### Crystals of space group P-3m1: minimum optical phonon frequency and mean nearest-neighbour distance

The table lists minimum optical phonon frequency and mean nearest-neighbour distance for 7 crystals of space group P-3m1, calculated with PBE in the unnamed code.

```
crystal	min. optical phonon at Γ (cm⁻¹)	mean nearest-neighbour distance (Å)
Sr3CaNb2O9	-157	2.1344
Cu3IBr2	-61	2.7505
Sn3TeS2	-60	2.9797
Cs2PtC2	26	2.2534
SiGe2	64	2.4271
BaSrSi4	81	2.7057
BaCaSi4	94	2.6712
```

The mean nearest-neighbour distance and the minimum optical phonon frequency do not follow each other in any clear way here. The mean nearest-neighbour distance ranges from 2.1344 Å for Sr3CaNb2O9 to 2.9797 Å for Sn3TeS2.

A negative frequency in this table is an imaginary frequency. It shows that the crystal is not stable in the structure used here.